### Values of mean nearest-neighbour distance and minimum optical phonon frequency for crystals that contain copper

The table lists 17 crystals that contain copper together with their mean nearest-neighbour distance and minimum optical phonon frequency. All values were calculated with WC in SIESTA 5.4.2.

```
crystal        structure  mean nearest-neighbour distance (Å)  min. optical phonon at Γ (cm⁻¹)
VCu3Se4            P-43m                               2.3799                            62.11
NiCu              P4/mmm                               2.4671                           213.15
BaCuSeF           P4/nmm                               2.5606                            25.18
BaCuSF            P4/nmm                               2.4970                            75.16
CuHg2Bi          Heusler                               3.0233                            48.35
GaCuO2          P6_3/mmc                               1.8891                            45.41
Cu2Ru       antifluorite                               2.4477                           183.10
CsCu2F3             Cmcm                               2.1498                           -29.34
SrCuSeF           P4/nmm                               2.5003                            59.03
NaCuSe            P4/nmm                               2.6741                            45.07
Cu3Se2              P4mm                               2.4598                            85.62
Li2CuSb            F-43m                               2.7279                           138.64
Cu2ZnSnSe4         I-42m                               2.4440                            52.80
Cu2HgSiSe4         I-42m                               2.3900                            29.12
NaCuAs          P6_3/mmc                               2.6089                            46.60
CuPdSn2             Pnnm                               2.6636                            45.43
CaCuSe2           P4/mmm                               2.5803                           -75.32
```

The minimum optical phonon frequency and the mean nearest-neighbour distance show no clear relation in this table. The minimum optical phonon frequency is highest for NiCu (213.15 cm⁻¹) and lowest for CaCuSe2 (-75.32 cm⁻¹). A useful pair is GaCuO2 and CuPdSn2. Their minimum optical phonon frequency is almost equal (45.41 cm⁻¹ and 45.43 cm⁻¹), but the mean nearest-neighbour distance is 1.8891 Å for GaCuO2 and 2.6636 Å for CuPdSn2.

In this table, a negative phonon frequency stands for an imaginary one. An imaginary frequency means the structure is not stable in this form. Not every crystal in this list is known to be makeable. Calculations like these do not settle that question, and some of the crystals exist only on paper.